A table of gap between filled and empty levels and defect formation energy for oxygen interstitials

Using PBE in CP2K, we calculated the gap between filled and empty levels and defect formation energy of 6 oxygen interstitials, and the results are listed below.

| crystal | crystal structure | defect | gap between filled and empty levels (eV) | defect formation energy (eV) |
|---|---|---|---|---|
| ScInO3 | P6_3/mmc | O interstitial, cell of 31 atoms | 2.062 | 1.4 |
| Ga2O3 | R-3c | O interstitial, cell of 41 atoms | 1.710 | 6.0 |
| In2CdSe4 | P-42m | O interstitial, cell of 29 atoms | 0.847 | 0.0 |
| Si5Ge3 | R3m | O interstitial, cell of 33 atoms | 0.567 | −1.6 |
| PbS | rock salt | O interstitial, cell of 33 atoms | 0.252 | −0.1 |
| LuNiSb | half-Heusler | O interstitial, cell of 25 atoms | 0.212 | −1.2 |

At the top end of the defect formation energy range sits the O interstitial in Ga2O3 with 6.0 eV, and at the bottom end sits the O interstitial in Si5Ge3 with −1.6 eV. A higher defect formation energy mostly comes with a larger gap between filled and empty levels in this table, though not in every case. Exceptions exist. For the O interstitial in Ga2O3, the defect formation energy is 6.0 eV and the gap between filled and empty levels 1.710 eV, for the O interstitial in ScInO3 they are 1.4 eV and 2.062 eV, so the defect formation energy of the O interstitial in Ga2O3 is higher while its gap between filled and empty levels is smaller. Every defect is neutral. The energies count atoms as exchanged with the pure elements.